Band gap and electron affinity across films that contain oxygen, calculated values

I ran HSEsol calculations in the unnamed plane-wave code for 7 films that contain oxygen and collected their band gap and electron affinity in the table below. All structures used here had already been relaxed with HSE06.

<table>
<tr><th>crystal</th><th>crystal structure</th><th>film</th><th>band gap (eV)</th><th>electron affinity (eV)</th></tr>
<tr><td>ScHfTaO6(100)</td><td>P4_2nm</td><td>4.8 Å</td><td>5.6</td><td>3.32</td></tr>
<tr><td>Sr2ScBiO6(11-20)</td><td>R-3</td><td>8.7 Å</td><td>2.7</td><td>4.18</td></tr>
<tr><td>CuWO4(010)</td><td>P2/c</td><td>11.0 Å</td><td>2.7</td><td>6.51</td></tr>
<tr><td>ZnGeO3(001)</td><td>Pnma</td><td>10.0 Å</td><td>3.1</td><td>5.04</td></tr>
<tr><td>ZrGe2O6(10-10)</td><td>P-31m</td><td>12.7 Å</td><td>4.6</td><td>3.74</td></tr>
<tr><td>YTaO4(110)</td><td>C2/c</td><td>9.5 Å</td><td>5.3</td><td>0.98</td></tr>
<tr><td>SnPb3O6(11-20)</td><td>R-3</td><td>11.9 Å</td><td>1.9</td><td>3.91</td></tr>
</table>

Band gap and electron affinity broadly move in opposite directions. Most crystals with a larger band gap have a smaller electron affinity. I find that ZnGeO3(001) and SnPb3O6(11-20) break the tendency. ZnGeO3(001) has the larger band gap (3.1 eV to 1.9 eV), while its electron affinity, 5.04 eV, is larger than that of SnPb3O6(11-20), 3.91 eV.